Using UPET with PET-OMat-S, the density and volume per atom were calculated for 13 crystals of space group P2_1/c, and the results are gathered in the table. The mean atomic mass in the table requires no calculation, since it follows from the formula.

```
crystal    density (g/cm³)  mean atomic mass (u)  volume per atom (Å³)
Pd7Se2               10.35                   100                  16.1
ZnNiS4                4.23                    42                  16.5
VP2O7                 2.76                    22                  13.5
AuTeI                 6.74                   150                  37.1
HfSnS4                5.14                    71                  22.9
FeSbTe                8.24                   102                  20.5
La2MgTiO6             5.92                    45                  12.5
MgVBiO5               5.18                    46                  14.6
CaSc2ZrO6             4.04                    32                  13.0
NiIrGe2              11.13                    99                  14.8
K5SnAs3               2.94                    60                  33.8
ScTaO4                6.69                    48                  12.0
Ca2ZrSnS6             3.54                    48                  22.6
```

At one end of the range sits NiIrGe2, with a density of 11.13 g/cm³. At the other end is VP2O7, with 2.76 g/cm³. The mean atomic mass and the density tend to rise together, with a higher mean atomic mass generally accompanied by a higher density. K5SnAs3 does not fit this tendency: its mean atomic mass is higher than that of La2MgTiO6 (60 u against 45 u), yet its density is lower (2.94 g/cm³ against 5.92 g/cm³). Although the atoms of K5SnAs3 are heavier than those of La2MgTiO6, K5SnAs3 is less dense. Its volume per atom of 33.8 Å³, compared with 12.5 Å³ for La2MgTiO6, explains this fully, because density is mean atomic mass over volume per atom. Of the crystals in the table, 3 contain tin. Their mean density is 3.87 g/cm³, against 6.53 g/cm³ for the others.